# Crystals that contain silicon and their Fermi velocity and density of states near the Fermi level

For 9 crystals that contain silicon, we compute the Fermi velocity and density of states near the Fermi level with LDA (VWN), using FLEUR, and collect the results in the table below. For the geometry, we rely on a prior relaxation with PBE. Unlike the other columns, the mean atomic mass is not a calculated result but follows from the formula.

```
crystal   structure  mean atomic mass (u)  mean Fermi velocity (×10⁵ m/s)  DOS within 0.2 eV of the Fermi level (states/eV per atom)
CoNiSiGe       P4mm                  54.6                             3.5                                                      0.619
ZrTiSi2        Cmmm                  48.8                             3.6                                                      0.568
HfTiSi2        Cmmm                  70.6                             3.8                                                      0.541
YSi       CsCl type                  58.5                             4.3                                                      1.063
TaNbSi         P3m1                 100.6                             5.1                                                      0.503
NiSi           Pmmn                  43.4                             5.7                                                      0.288
NiSi2      fluorite                  38.3                             7.0                                                      0.303
AlNi2Si      P4/mmm                  43.1                             7.8                                                      0.273
SiSn          I-4m2                  73.4                            12.1                                                      0.424
```

Crystals with a higher Fermi velocity tend to have a lower density of states near the Fermi level. Compared with ZrTiSi2, YSi goes against the trend. It has a higher Fermi velocity, 4.3 ×10⁵ m/s instead of 3.6 ×10⁵ m/s, and still its density of states near the Fermi level of 1.063 states/eV per atom is higher than the 0.568 states/eV per atom of ZrTiSi2. YSi has the highest density of states near the Fermi level in the table (1.063 states/eV per atom), and AlNi2Si has the lowest density of states near the Fermi level (0.273 states/eV per atom). The 4 crystals that contain nickel have a mean density of states near the Fermi level of 0.371 states/eV per atom, while the others average 0.620 states/eV per atom.